**Table of calculated density, formation energy and mean nearest-neighbour distance: crystals of space group Cmcm**

The table reports density, formation energy and mean nearest-neighbour distance for 11 crystals of space group Cmcm. These values were not measured but calculated, with PET-OMat-S in UPET. The mean atomic mass listed in the table is obtained from the formula alone, not from the calculations.

| crystal | density (g/cm³) | formation energy (eV/atom) | mean nearest-neighbour distance (Å) | mean atomic mass (u) |
|---|---|---|---|---|
| Ge3Pb | 6.2 | 0.15 | 2.56 | 106.27 |
| HgPdSi2 | 8.4 | 0.01 | 2.57 | 90.80 |
| FeCo6Pt | 10.8 | -0.02 | 2.51 | 75.57 |
| MnAl6 | 3.4 | -0.18 | 2.50 | 30.98 |
| LaCoPb2 | 9.8 | -0.19 | 2.77 | 153.06 |
| Ga2Tl2Te3Se | 6.7 | -0.42 | 2.79 | 126.25 |
| BaSi | 4.3 | -0.43 | 2.96 | 82.71 |
| MgMn2Se3 | 5.0 | -0.65 | 2.73 | 61.85 |
| NbB | 7.4 | -0.76 | 2.15 | 51.86 |
| ErAu | 13.0 | -0.92 | 2.97 | 182.12 |
| LaPt | 10.9 | -1.18 | 3.05 | 167.00 |

Values of the density range from 3.4 g/cm³ for MnAl6 to 13.0 g/cm³ for ErAu. In most cases, the mean atomic mass is higher where the density is higher. One deviation is seen for FeCo6Pt compared with Ga2Tl2Te3Se: the density is higher for FeCo6Pt (10.8 g/cm³) than for Ga2Tl2Te3Se (6.7 g/cm³), whereas the mean atomic mass of FeCo6Pt (75.57 u) is lower than that of Ga2Tl2Te3Se (126.25 u). For Ga2Tl2Te3Se, a higher mean atomic mass is found than for FeCo6Pt, yet its density is lower. Its atoms take up more room, at 31.43 Å³ against 11.65 Å³, and this accounts for the difference.